Crystals of space group P3m1: mean nearest-neighbour distance, formation energy and Debye temperature

This entry collects the mean nearest-neighbour distance, formation energy and Debye temperature of 17 crystals of space group P3m1. All values come from PET-OMat-S calculations run in UPET 0.3.1.

\begin{tabular}{lrrr}
\hline
crystal & mean nearest-neighbour distance (Å) & formation energy (eV/atom) & elastic Debye temperature (K) \\
\hline
InAgAu4Sn6 & 2.8666 & -0.11 & 119.8 \\
Cd2Hg2Te3Se & 2.8106 & -0.31 & 145.2 \\
Al4In4Sb5As3 & 2.6755 & -0.16 & 231.2 \\
Cd4Hg2Se5S & 2.6631 & -0.47 & 172.3 \\
TiAl3Co & 2.5382 & -0.29 & 484.8 \\
MgCdSeS & 2.5264 & -0.97 & 232.3 \\
Zn8Te3Se4S & 2.5071 & -0.60 & 241.2 \\
Al3CoNiCu & 2.4797 & -0.48 & 467.6 \\
FeCuSbAs & 2.4741 & 0.04 & 247.0 \\
MgCd2CuS4 & 2.4443 & -0.66 & 233.8 \\
Ga2InAsP2 & 2.4234 & -0.31 & 329.3 \\
ZrNb2MoN4 & 2.2349 & -0.90 & 644.9 \\
HfSi3Ge2C2 & 2.1335 & 0.16 & 382.2 \\
V4WCN4 & 2.0866 & -0.89 & 811.8 \\
VGaSiC & 2.0224 & 0.51 & 283.7 \\
HfSi2C3 & 1.9446 & -0.07 & 504.7 \\
VSi3C4 & 1.9018 & -0.09 & 862.9 \\
\hline
\end{tabular}

The formation energy ranges from −0.97 eV/atom for MgCdSeS to 0.51 eV/atom for VGaSiC. Within this table there is no discernible connection between the formation energy and the mean nearest-neighbour distance. The 4 crystals that contain silicon have a mean formation energy of 0.13 eV/atom, while the remaining ones average −0.47 eV/atom.

It should be kept in mind that calculations like these cannot tell whether all of the crystals are realisable, and some have never been made.